**Point defects in crystals that contain phosphorus: change in volume per atom and maximum gap near the Fermi level**

Values of change in volume per atom and maximum gap near the Fermi level for 8 point defects in crystals that contain phosphorus are given below. They were computed with VASP using PBEsol.

| crystal | crystal structure | defect | change in volume (%) | max. gap near the Fermi level (eV) |
|---|---|---|---|---|
| BeCdGe2P4 | I-4 | Sn-doped, cell of 40 atoms | 1.158 | 0.9 |
| B2PN | R3m | Ge-doped, cell of 28 atoms | 0.665 | 0.3 |
| AlIn4P5 | R3m | Pb-doped, cell of 30 atoms | 1.621 | 0.4 |
| Ga4As3P | R3m | Bi-doped, cell of 32 atoms | 2.227 | 0.2 |
| Ga4InP5 | R3m | 8.33% Zn | -0.465 | 1.2 |
| Al6SbAs4P | C222 | 12.5% Te | 1.653 | 0.9 |
| B3AsP2 | Imm2 | S-doped, cell of 30 atoms | -1.244 | 1.0 |
| GaAlP2 | P3m1 | Zn-doped, cell of 36 atoms | -0.367 | 1.3 |

- Maximum gap near the Fermi level ranges from 0.2 eV for Bi-doped Ga4As3P to 1.3 eV for Zn-doped GaAlP2.
- Maximum gap near the Fermi level and change in volume per atom tend to move in opposite directions across the table.
- Al6SbAs4P with 12.5% Te and Ge-doped B2PN do not follow this tendency. The maximum gap near the Fermi level of Al6SbAs4P with 12.5% Te is larger (0.9 eV vs. 0.3 eV), yet its change in volume per atom is larger than that of Ge-doped B2PN (1.653 % vs. 0.665 %).
- A further exception is Zn-doped GaAlP2, which has the larger maximum gap near the Fermi level (1.3 eV against 1.0 eV for S-doped B3AsP2), yet its change in volume per atom is larger than that of S-doped B3AsP2 (-0.367 % against -1.244 %).